Below are 8 point defects in crystals that contain sulfur with their maximum atomic spin moment, maximum gap near the Fermi level and defect formation energy, each calculated in GPAW 26.7.0 using r2SCAN+D3(BJ).

<table>
<tr><th>crystal</th><th>crystal structure</th><th>defect</th><th>max. spin moment of an atom (μB)</th><th>max. gap near the Fermi level (eV)</th><th>defect formation energy (eV)</th></tr>
<tr><td>TiSn2Se2S4</td><td>P3m1</td><td>Se vacancy (next to 3 Ti), cell of 35 atoms</td><td>0.511</td><td>0.278</td><td>2.3</td></tr>
<tr><td>ZrTiSeS3</td><td>P3m1</td><td>Se vacancy, cell of 23 atoms</td><td>0.505</td><td>0.464</td><td>2.4</td></tr>
<tr><td>SnS2</td><td>CdI2 type</td><td>Sn vacancy, cell of 26 atoms</td><td>0.354</td><td>0.999</td><td>6.4</td></tr>
<tr><td>In2SeS</td><td>P-3m1</td><td>In vacancy (next to 1 In and 3 Se), cell of 31 atoms</td><td>0.143</td><td>0.319</td><td>3.2</td></tr>
<tr><td>Ga3InS4</td><td>P3m1</td><td>Ga vacancy (site 2 of 3), cell of 31 atoms</td><td>0.083</td><td>1.021</td><td>3.8</td></tr>
<tr><td>TiSnSe2S2</td><td>P3m1</td><td>Se vacancy (next to 3 Ti), cell of 23 atoms</td><td>0.517</td><td>0.333</td><td>2.3</td></tr>
<tr><td>Hf2SnS6</td><td>P-3m1</td><td>Sn-on-S antisite (site 3 of 3), cell of 36 atoms</td><td>0.376</td><td>0.697</td><td>4.6</td></tr>
<tr><td>Hf2SeS3</td><td>P3m1</td><td>Se vacancy, cell of 23 atoms</td><td>0.000</td><td>1.118</td><td>4.1</td></tr>
</table>

Of all entries, the Se vacancy in TiSnSe2S2 has the largest maximum atomic spin moment, 0.517 μB, and the Se vacancy in Hf2SeS3 the smallest, 0.000 μB. A larger maximum atomic spin moment mostly comes with a smaller maximum gap near the Fermi level. Not every pair follows the rule. The maximum atomic spin moment of the Se vacancy in ZrTiSeS3 is larger than that of the In vacancy in In2SeS, 0.505 μB against 0.143 μB, yet its maximum gap near the Fermi level, 0.464 eV, is larger than that of the In vacancy in In2SeS, 0.319 eV. These are neutral defects. Their energies count atoms as exchanged with the pure elements.